**Mean nearest-neighbour distance and ionisation energy calculated for films that contain oxygen**

This table reports the mean nearest-neighbour distance and ionisation energy of 10 films that contain oxygen, calculated with PBEsol+D3 using SIESTA.

| crystal | crystal structure | film | mean nearest-neighbour distance (Å) | ionisation energy (eV) |
|---|---|---|---|---|
| In2Ge2O7(110) | C2/m | 10.6 Å | 1.850 | 7.34 |
| CdO(11-20) | wurtzite | 5.4 Å | 2.141 | 5.82 |
| ZnO(110) | zinc blende | 9.7 Å | 1.924 | 5.89 |
| Si2N2O(010) | Cmc2_1 | 8.3 Å | 1.658 | 6.64 |
| In2O3(0001) | R-3c | 9.7 Å | 2.097 | 6.91 |
| GeO2(0001) | P3_121 | 9.4 Å | 1.766 | 8.00 |
| K2Zn6O7(100) | P4_2/mnm | 10.8 Å | 2.015 | 5.16 |
| Zn2CdO3(100) | Cmc2_1 | 10.1 Å | 1.962 | 6.29 |
| LaAuO2(11-20) | R-3m | 3.9 Å | 2.050 | 4.50 |
| La2O3(10-11) | P-3m1 | 11.8 Å | 2.281 | 1.77 |

In most cases, a higher ionisation energy goes together with a smaller mean nearest-neighbour distance. This does not hold for In2O3(0001) compared with ZnO(110). With a higher ionisation energy, 6.91 eV versus 5.89 eV, In2O3(0001) nonetheless has a larger mean nearest-neighbour distance, 2.097 Å versus 1.924 Å. The smallest mean nearest-neighbour distance is found for Si2N2O(010) (1.658 Å), the largest mean nearest-neighbour distance for La2O3(10-11) (2.281 Å).